This entry covers 10 crystals that contain niobium. Their density of states near the Fermi level and Fermi velocity were calculated with LDA, using GPAW. The crystal structures had been relaxed with r2SCAN before these calculations. The mean atomic mass is not a calculated result. It follows from the formula.

| crystal | structure | mean atomic mass (u) | DOS within 0.2 eV of the Fermi level (states/eV per atom) | mean Fermi velocity (×10⁵ m/s) |
|---|---|---|---|---|
| NbCo | WC type | 75.92 | 1.4 | 3.0 |
| NbP | WC type | 61.94 | 0.3 | 3.0 |
| NbAlN2 | P3m1 | 36.98 | 0.4 | 3.0 |
| TaNbAsP | Imm2 | 94.94 | 0.2 | 3.4 |
| NbMoSiC | R3m | 57.24 | 0.9 | 3.5 |
| Ta2NbIr | Heusler | 161.76 | 0.5 | 3.6 |
| NbGeSnC | Pmm2 | 74.06 | 0.6 | 3.8 |
| NbS | NiAs type | 62.48 | 0.7 | 5.1 |
| NbMoN2 | P-3m1 | 54.22 | 0.4 | 6.0 |
| NbMoC2 | P4/mmm | 53.22 | 0.5 | 6.7 |

Knowing the density of states near the Fermi level of a crystal in this table says little about its Fermi velocity. NbCo has the highest density of states near the Fermi level in the table, at 1.4 states/eV per atom. TaNbAsP has the lowest, at 0.2 states/eV per atom.